## Point defects in crystals that contain selenium: calculated distance to the site's neighbours and change in volume per atom

The table below collects the distance to the site's neighbours and change in volume per atom of 9 point defects in crystals that contain selenium, all of which were calculated at the r2SCAN+rVV10 level with VASP 6.6.1.

```json
[
  {"crystal": "NbW3Se8", "crystal structure": "Pmm2", "defect": "6.25% P", "mean distance to neighbours (Å)": 2.4077, "change in volume (%)": -0.906},
  {"crystal": "InSe", "crystal structure": "P6_3/mmc", "defect": "25% Re", "mean distance to neighbours (Å)": 2.4393, "change in volume (%)": -10.281},
  {"crystal": "NbWSe3S", "crystal structure": "P3m1", "defect": "4.17% As", "mean distance to neighbours (Å)": 2.5351, "change in volume (%)": 0.007},
  {"crystal": "ZrHfSe2S2", "crystal structure": "P3m1", "defect": "As-doped, +1% biaxial strain in the (0001) plane, cell of 24 atoms", "mean distance to neighbours (Å)": 2.6456, "change in volume (%)": -0.720},
  {"crystal": "HgAl2Se4", "crystal structure": "C2", "defect": "25% Sn, +3% biaxial strain in the (110) plane", "mean distance to neighbours (Å)": 2.6904, "change in volume (%)": 2.675},
  {"crystal": "HfPtSnSe6", "crystal structure": "P3m1", "defect": "Bi-doped, cell of 36 atoms", "mean distance to neighbours (Å)": 2.8241, "change in volume (%)": 0.193},
  {"crystal": "HgSe", "crystal structure": "P3_221", "defect": "Sn-doped, cell of 24 atoms", "mean distance to neighbours (Å)": 2.8727, "change in volume (%)": -0.476},
  {"crystal": "MoSe2", "crystal structure": "P6_3/mmc", "defect": "25% Ca", "mean distance to neighbours (Å)": 2.8825, "change in volume (%)": 5.629},
  {"crystal": "Hf2TiSe3S3", "crystal structure": "P3m1", "defect": "Bi-doped, cell of 36 atoms", "mean distance to neighbours (Å)": 2.8835, "change in volume (%)": 1.645}
]
```

On the whole, the distance to the site's neighbours and the change in volume per atom rise together: where the distance to the site's neighbours is larger, the change in volume per atom is usually larger too. A counterexample is provided by Sn-doped HgSe, whose distance to the site's neighbours is larger than that of HgAl2Se4 with 25% Sn (2.8727 Å against 2.6904 Å) while its change in volume per atom is smaller (-0.476 % against 2.675 %).